## Results for crystals that contain tin: band gap and effective hole mass

This table holds calculated values of the band gap and effective hole mass for 14 crystals that contain tin, obtained with mBJ in VASP 6.6.1. For the structures, we rely on a prior relaxation with PBE.

```
crystal,structure,band gap (eV),hole mass (mₑ)
SnPbTeS,R3m,0.7,0.15
Si3Sn,P3,0.9,0.23
CdSn2S3,P-3m1,0.8,0.43
TaAlSn2O6,P4/mmm,1.9,0.49
Mg2GeSnN4,Pc,3.0,0.78
CdSnSeS,Pmm2,1.1,0.83
Sr3Ti2SnO9,P-3m1,3.4,1.37
SnO2,rutile,2.5,1.74
SiGeSn2O8,Cmm2,2.9,1.91
MnSnO4,Cmmm,1.5,2.06
SrSnF4,P2_1,4.7,2.13
Hf2SiSnO8,Cmm2,4.3,2.46
Ca4SnPbO8,P2/m,3.1,3.11
Al2Ga2SnO8,C2/m,4.5,3.25
```

- SrSnF4 has the largest band gap in the table, 4.7 eV, and SnPbTeS has the smallest, 0.7 eV.
- On the whole, the band gap rises with the effective hole mass, with some exceptions.
- The tendency does not hold for MnSnO4 and Mg2GeSnN4. With 2.06 mₑ against 0.78 mₑ, MnSnO4 has the larger effective hole mass, yet its band gap is smaller: 1.5 eV against 3.0 eV.
- For the crystals that contain sulfur, 3 in number, the mean band gap is 0.9 eV, while the remaining crystals average 3.0 eV.

Not every crystal here is known to exist outside of calculations, and this kind of calculation cannot settle whether it can be made.